Listed below are 10 crystals that contain gold with their shear modulus, longitudinal speed of sound and entropy at 298 K, calculated in VASP at the PBEsol level.

```
crystal    structure  shear modulus (GPa)  longitudinal speed of sound (km/s)  entropy at 298 K (J/(K·mol of atoms))
Cu6AuPd        Fm-3m                65.38                                 4.8                                  34.16
Sc3AuPt2       P-3m1                41.20                                 4.2                                  44.28
Li3AuO         Pm-3m                36.57                                 4.0                                  23.84
Y2AgAu       Heusler                32.64                                 3.8                                  48.95
ScAu4           I4/m                50.50                                 3.7                                  42.49
Ag3Au     Cu3Au type                35.68                                 3.7                                  42.44
LaAuSb2       P4/nmm                34.27                                 3.6                                  46.98
Au3Pt     Cu3Au type                25.64                                 3.4                                  45.31
K2AuP           Cmcm                11.56                                 2.9                                  42.71
KAuF4         I4/mcm                10.04                                 2.7                                  32.08
```

The shear modulus is highest for Cu6AuPd, at 65.38 GPa, and lowest for KAuF4, at 10.04 GPa. The longitudinal speed of sound and the shear modulus tend to rise together: where the longitudinal speed of sound is higher, the shear modulus is mostly higher as well. Li3AuO and ScAu4 depart from this tendency. The longitudinal speed of sound of Li3AuO is higher (4.0 km/s against 3.7 km/s), but its shear modulus is lower (36.57 GPa against 50.50 GPa).